This table holds calculated band gap and density for 8 crystals of three elements. The method was revPBE+D3(BJ), run in Quantum ESPRESSO. Bear in mind that the mean atomic mass is not a computed value. The formula fixes it.

```
crystal            mean atomic mass (u)  band gap (eV)  density (g/cm³)
Al4PN3 (P-43m)                    22.62            0.0             3.05
Hg2TeSe (P-4m2)                  151.94            0.0             7.90
GaInAs2 (P3m1)                    83.60            0.0             5.47
LiAlBr4 (P-4m2)                   58.92            0.8             4.07
GaInP2 (P3m1)                     61.62            0.8             4.56
Al3GaP4 (P-43m)                   34.32            1.7             2.88
LiAlCl4 (P-4m2)                   29.29            1.9             2.50
K3Ca2Cl7 (I4/mmm)                 37.13            5.1             1.98
```

Crystals with a higher density tend to have a smaller band gap. The rule is not strict. Compare GaInP2 and Al4PN3. GaInP2 has the higher density, 4.56 g/cm³ against 3.05 g/cm³. But its band gap, 0.8 eV, is larger than the 0.0 eV of Al4PN3.